For 10 sulfur interstitials, the table reports the maximum shift of a host atom and maximum gap near the Fermi level. All entries come from r2SCAN calculations that we run in the unnamed plane-wave code.

```
crystal     crystal structure                            defect  max. shift of a host atom (Å)  max. gap near the Fermi level (eV)
MnS                     I-4m2  S interstitial, cell of 33 atoms                           0.44                               0.749
MgS                 rock salt  S interstitial, cell of 33 atoms                           0.96                               3.114
Sn3Pb3Se5S               P3m1  S interstitial, cell of 37 atoms                           0.99                               0.543
Y2CS                     R-3m  S interstitial, cell of 29 atoms                           1.15                               0.486
ZnGa2S4                   I-4  S interstitial, cell of 36 atoms                           1.16                               2.315
Cd4SeS3                  P3m1  S interstitial, cell of 33 atoms                           1.17                               0.893
ZnCd2Se2S               I-4m2  S interstitial, cell of 31 atoms                           1.18                               1.172
Cd4Hg2Se5S                 Cm  S interstitial, cell of 37 atoms                           1.25                               0.580
Ga3In2P3S3               Pmm2  S interstitial, cell of 34 atoms                           1.35                               1.675
Cd5SeS4                   R3m  S interstitial, cell of 31 atoms                           1.43                               0.896
```

Across the table, the maximum gap near the Fermi level gives no clear indication of the maximum shift of a host atom. For the 5 entries that contain selenium, the average maximum gap near the Fermi level comes to 0.817 eV, while the remaining entries average 1.668 eV. With 3.114 eV, the S interstitial in MgS reaches the largest maximum gap near the Fermi level of the set. The S interstitial in Y2CS marks the other end with 0.486 eV.